## Calculated defect formation energy, density of states near the Fermi level and maximum shift of a host atom of hydrogen interstitials

Using the unnamed code with PBEsol, the defect formation energy, density of states near the Fermi level and maximum shift of a host atom were calculated for 8 hydrogen interstitials, and the results are gathered in the table.

```
crystal  crystal structure                                                                     defect  defect formation energy (eV)  DOS within 0.4 eV of the Fermi level (states/eV per atom)  max. shift of a host atom (Å)
ThB6                 Pm-3m                                           H interstitial, cell of 29 atoms                          1.06                                                      0.222                           0.03
CoTe2                 Pnnm                                           H interstitial, cell of 25 atoms                          0.84                                                      0.720                           0.19
AlP              NiAs type                                           H interstitial, cell of 49 atoms                          0.74                                                      0.141                           0.21
W7Mo                  C2/m                                           H interstitial, cell of 33 atoms                          0.68                                                      0.502                           0.07
Cr3B2               P4/mbm                                           H interstitial, cell of 31 atoms                          0.57                                                      0.765                           0.22
Si3C                  Imm2                                           H interstitial, cell of 41 atoms                          0.53                                                      0.111                           0.05
ScAl                  R-3m  H interstitial, +4.5% biaxial strain in the (111) plane, cell of 33 atoms                         -0.10                                                      0.630                           0.34
CuPd2Sn               Pmmm                                           H interstitial, cell of 33 atoms                         -0.13                                                      0.445                           0.02
```

At one end of the range sits the H interstitial in ThB6, with a defect formation energy of 1.06 eV. At the other end is the H interstitial in CuPd2Sn, with -0.13 eV. For these crystals, the defect formation energy and the maximum shift of a host atom appear to vary independently of each other. Here the defects carry no charge, and their energies assume that atoms are exchanged with the pure elements.